Calculated density and volume per atom for crystals of space group R3m that contain tellurium

In the following table, 13 crystals of space group R3m that contain tellurium are compared by their density and volume per atom. These values come from calculations with PBEsol in VASP. The column with the mean atomic mass follows from the formula alone and is not a calculated result.

```
crystal,density (g/cm³),volume per atom (Å³),mean atomic mass (u)
NiTe,8.37,18.48,93.1
Hg5Te4Se,7.90,33.47,159.2
CdHg3Te4,7.36,34.52,153.1
Cd2Hg6Te6SeS,7.35,32.57,144.1
MgZnHg6Te6SeS,7.15,31.49,135.6
Zn2Hg3Te4Se,7.14,30.76,132.2
Cd2Hg3Te2Se3,7.07,30.95,131.9
YAgTeO,7.03,20.10,85.1
CrAgTe2,6.90,24.98,103.8
MgCd3Hg3Te7,6.43,34.26,132.6
Ge3SnTe2Se2,6.19,25.16,93.7
YInTeSe,5.75,29.60,102.6
Mg5Hg2TeS6,4.04,24.73,60.2
```

On the whole, the mean atomic mass tends to be higher where the volume per atom is larger. MgCd3Hg3Te7 departs from this tendency: its volume per atom is larger than that of Cd2Hg6Te6SeS (34.26 Å³ against 32.57 Å³), yet its mean atomic mass is lower (132.6 u against 144.1 u). CdHg3Te4 has the largest volume per atom in the table (34.52 Å³), while the smallest volume per atom belongs to NiTe (18.48 Å³).